For 6 crystals that contain bismuth I calculated the band gap, Young's modulus and elastic constant C12 with optB88-vdW, using SIESTA. The results are in the table. The mean atomic mass did not need a calculation and simply followed from the chemical formula.

<table>
<tr><th>crystal</th><th>band gap (eV)</th><th>mean atomic mass (u)</th><th>Young's modulus (GPa)</th><th>C12 (GPa)</th></tr>
<tr><td>Cs2AgBiBr6 (Fm-3m)</td><td>1.293</td><td>106.21</td><td>25.81</td><td>15</td></tr>
<tr><td>GaBiO3 (cubic perovskite)</td><td>1.169</td><td>65.34</td><td>238.47</td><td>113</td></tr>
<tr><td>Al3BiSb2 (I-4m2)</td><td>0.624</td><td>88.91</td><td>67.00</td><td>18</td></tr>
<tr><td>LiMgBi (P4/nmm)</td><td>0.000</td><td>80.08</td><td>53.04</td><td>27</td></tr>
<tr><td>ScBi (rock salt)</td><td>0.000</td><td>126.97</td><td>86.68</td><td>22</td></tr>
<tr><td>NaBi (P4/mmm)</td><td>0.000</td><td>115.98</td><td>38.33</td><td>10</td></tr>
</table>

There was a general tendency for a higher Young's modulus to go with a higher elastic constant C12. This did not hold for Al3BiSb2 compared with LiMgBi. With a higher Young's modulus of 67.00 GPa against 53.04 GPa, Al3BiSb2 still had a lower elastic constant C12, 18 GPa against 27 GPa. The lowest elastic constant C12 belonged to NaBi (10 GPa) and the highest elastic constant C12 to GaBiO3 (113 GPa).